**Results for crystals that contain nickel: elastic constant C33, maximum zone-centre phonon frequency without LO shift and longitudinal speed of sound**

VASP was used with PBE to calculate the elastic constant C33, maximum zone-centre phonon frequency without LO shift and longitudinal speed of sound of 10 crystals that contain nickel. The table gives the results.

```
crystal              C33 (GPa)  max. phonon at Γ, no LO shift (cm⁻¹)  longitudinal speed of sound (km/s)
AlNiCu2 (P3m1)             263                                337.78                                5.39
Ni2HgSi (P4/mmm)           172                                310.76                                4.24
Ti3NiPt2Ge3 (I-4m2)        215                                283.80                                5.17
MnFeNi2 (P4/mmm)           235                                273.62                                5.58
NiCu (P4/mmm)              214                                269.60                                5.30
CoNiCu (I4mm)              231                                260.58                                5.60
Ni2Pd (I4/mmm)             220                                241.13                                5.28
NiPtRu2 (P4mm)             360                                236.94                                5.62
Ni2CN (P4/mmm)             286                                228.50                                6.88
GaCd2Ni3 (P4/mmm)          145                                210.06                                4.43
```

Crystals with a higher elastic constant C33 mostly have a higher longitudinal speed of sound as well. AlNiCu2 and CoNiCu break the tendency. With 263 GPa, the elastic constant C33 of AlNiCu2 is higher than the 231 GPa of CoNiCu. Its longitudinal speed of sound, 5.39 km/s, is lower than the 5.60 km/s of CoNiCu. The elastic constant C33 is highest for NiPtRu2 and lowest for GaCd2Ni3. The values are 360 GPa and 145 GPa.